Calculated density of states near the Fermi level, volume per atom and density are given for 16 crystals that contain tantalum, using PBEsol as implemented in the unnamed plane-wave code. Mean atomic masses follow directly from the chemical formulae and were not computed.

| crystal | DOS within 0.2 eV of the Fermi level (states/eV per atom) | volume per atom (Å³) | mean atomic mass (u) | density (g/cm³) |
|---|---|---|---|---|
| TaV2CrC4 (C2/m) | 0.508 | 9.289 | 47.9 | 8.56 |
| Ti2Ta3N5 (P-6m2) | 0.457 | 10.224 | 70.9 | 11.51 |
| Ti2TaC3 (Immm) | 0.271 | 10.271 | 52.1 | 8.43 |
| TiTa3C4 (I4/mmm) | 0.303 | 10.701 | 79.8 | 12.39 |
| TaSi4C5 (Imm2) | 0.189 | 11.008 | 35.3 | 5.33 |
| TaSi4C5 (R3m) | 0.273 | 11.068 | 35.3 | 5.30 |
| TaNb3B4 (Pm-3m) | 0.213 | 11.946 | 62.9 | 8.74 |
| Sr2TiTaO6 (P4/mmm) | 0.199 | 12.444 | 50.0 | 6.67 |
| TaNi2 (I4/mmm) | 0.435 | 12.771 | 99.4 | 12.93 |
| TaCuRu2 (Heusler) | 1.253 | 13.960 | 111.7 | 13.28 |
| Ta4Cu3 (P6/mmm) | 0.777 | 14.882 | 130.6 | 14.58 |
| TaSi (rock salt) | 0.577 | 16.593 | 104.5 | 10.46 |
| Ta3Ge (Pm-3n) | 1.083 | 16.744 | 153.9 | 15.26 |
| Ta4W3 (R-3m) | 0.876 | 17.224 | 182.2 | 17.56 |
| ScTa5 (P-62m) | 1.267 | 18.606 | 158.3 | 14.13 |
| HfTa (Cm) | 1.427 | 19.518 | 179.7 | 15.29 |

- A higher mean atomic mass mostly goes with a higher density of states near the Fermi level, though not in every case.
- For TiTa3C4 and TaV2CrC4, the trend is reversed: 79.8 u against 47.9 u in mean atomic mass, but 0.303 states/eV per atom against 0.508 states/eV per atom in density of states near the Fermi level, so the density of states near the Fermi level of TiTa3C4 is lower.
- We find the lowest density of states near the Fermi level for TaSi4C5 (Imm2), 0.189 states/eV per atom, and the highest for HfTa, 1.427 states/eV per atom.